For 7 crystals of three elements, the table gives the density of states near the Fermi level and mean nearest-neighbour distance. These are calculated values, obtained with vdW-DF-cx in VASP 6.6.1.

| crystal | structure | DOS within 0.2 eV of the Fermi level (states/eV per atom) | mean nearest-neighbour distance (Å) |
|---|---|---|---|
| GaInSe2 | P4/mmm | 0.4 | 2.828 |
| Ti3Al2Mo | P-3m1 | 0.5 | 2.680 |
| Ti3MoGe2 | P-3m1 | 0.7 | 2.609 |
| In2PN | P-3m1 | 0.4 | 2.491 |
| Hf2InC | R3m | 0.2 | 2.468 |
| Ga2PN | P-3m1 | 0.3 | 2.287 |
| Al2PN | P-3m1 | 0.3 | 2.207 |

There is a general tendency for a higher density of states near the Fermi level to go with a larger mean nearest-neighbour distance. Do not expect it to hold for every pair. Ti3MoGe2 runs against this trend. Its density of states near the Fermi level is higher than that of GaInSe2 (0.7 states/eV per atom against 0.4 states/eV per atom), yet its mean nearest-neighbour distance is smaller (2.609 Å against 2.828 Å). Of all entries, Ti3MoGe2 has the highest density of states near the Fermi level (0.7 states/eV per atom) and Hf2InC has the lowest density of states near the Fermi level (0.2 states/eV per atom).